Films that contain fluorine: calculated maximum atomic spin moment, surface energy, band gap and mean nearest-neighbour distance

In a series of Quantum ESPRESSO calculations with PBEsol, the maximum atomic spin moment, surface energy, band gap and mean nearest-neighbour distance were determined for 8 films that contain fluorine, and the table summarizes the outcome.

```
crystal	crystal structure	film	max. spin moment of an atom (μB)	surface energy (J/m²)	band gap (eV)	mean nearest-neighbour distance (Å)
VF2(001)	rutile	4.9 Å	2.2	1.111	0.0	1.99
CrF2(001)	P2_1/c	11.8 Å	3.1	0.885	0.0	1.96
Ba2Mn2Se2OF2(100)	I4/mmm	4.2 Å	3.9	0.572	0.5	2.40
MgFeF4(100)	Cmmm	10.0 Å	3.4	0.573	0.0	1.98
NaCoF4(010)	Cmmm	7.1 Å	3.0	0.150	0.3	1.96
MnZnCl2F2(100)	Cmmm	13.6 Å	3.9	0.208	0.9	2.14
Li2CrF6(100)	P4_2/mnm	6.9 Å	1.6	0.894	0.0	1.79
AlFeF5(100)	Immm	9.0 Å	3.3	0.710	0.0	1.81
```

On the whole, the maximum atomic spin moment is larger where the mean nearest-neighbour distance is larger, even if not every pair of crystals follows this pattern. An exception to the trend appears when VF2(001) is compared with AlFeF5(100). The mean nearest-neighbour distance of VF2(001), 1.99 Å, is larger than that of AlFeF5(100), 1.81 Å, and still its maximum atomic spin moment is smaller, 2.2 μB against 3.3 μB. At the upper end of the mean nearest-neighbour distance values stands Ba2Mn2Se2OF2(100) with 2.40 Å, and at the lower end stands Li2CrF6(100) with 1.79 Å.